# A table of formation energy, lattice parameter a and density for crystals of space group Pm-3m that contain nitrogen

We calculated the formation energy, lattice parameter a and density of 15 crystals of space group Pm-3m that contain nitrogen with PBEsol, using VASP, and collected the results in the table below. The mean atomic mass is not a calculated result. It follows from the formula.

\begin{tabular}{lrrrr}
\hline
crystal & formation energy (eV/atom) & a (Å) & density (g/cm³) & mean atomic mass (u) \\
\hline
Hf3TiN4 & -1.9571 & 4.44 & 12.2 & 79.9 \\
Co3PbN & 0.1075 & 3.86 & 11.5 & 79.6 \\
Cu3AgN & 0.1946 & 3.89 & 8.8 & 62.5 \\
GaCo3N & -0.2663 & 3.70 & 8.6 & 52.1 \\
Nb4N & -0.4922 & 4.25 & 8.3 & 77.1 \\
Cr3InN & -0.1709 & 3.87 & 8.1 & 57.0 \\
Fe3NiN & -0.1162 & 3.71 & 7.8 & 48.0 \\
Cr3CuN & -0.1562 & 3.74 & 7.4 & 46.7 \\
Zr3VN4 & -1.6932 & 4.48 & 7.0 & 47.6 \\
ScZr3N4 & -2.0305 & 4.53 & 6.7 & 46.8 \\
Y3InN4 & -1.3543 & 4.82 & 6.5 & 54.7 \\
Y3CdN & -0.9651 & 4.77 & 6.0 & 78.6 \\
Ni3NCl3 & 0.0808 & 4.51 & 5.4 & 42.3 \\
Sc4Se3N & -1.4422 & 5.21 & 5.0 & 53.8 \\
Sc4SN3 & -1.8343 & 4.66 & 4.2 & 31.7 \\
\hline
\end{tabular}

Ordering the crystals by rising lattice parameter a puts them roughly in order of falling density. Hf3TiN4 and Fe3NiN are an exception. Hf3TiN4 has a larger lattice parameter a than Fe3NiN (4.44 Å and 3.71 Å), but a higher density (12.2 g/cm³ and 7.8 g/cm³).